### Table of maximum atomic spin moment and band gap on the k-point mesh for crystals that contain potassium

For 9 crystals that contain potassium, we report the maximum atomic spin moment and band gap on the k-point mesh as obtained from calculations with PBE+U, run in VASP. Gaps under 0.1 eV are given as zero.

```
crystal,structure,max. spin moment of an atom (μB),gap on the k-point mesh (eV)
KFe4F13,I-4,4.4,3.27
KMnCdF6,Imma,3.8,2.61
KVCoO4,Pnma,2.7,2.43
K2NiF5,C2/m,2.3,2.42
K2Ni6O7,P4_2/mnm,1.8,2.09
K4Co3O5,P-1,2.6,1.27
CsKMnO3,Cmcm,3.0,1.06
KYMnO4,Pbcm,3.1,0.00
KNa3GdPb6,P6_3/mmc,7.1,0.00
```

The maximum atomic spin moment ranges from 1.8 μB for K2Ni6O7 up to 7.1 μB for KNa3GdPb6. The band gaps on the k-point mesh do not follow the maximum atomic spin moments in any clear way across this set.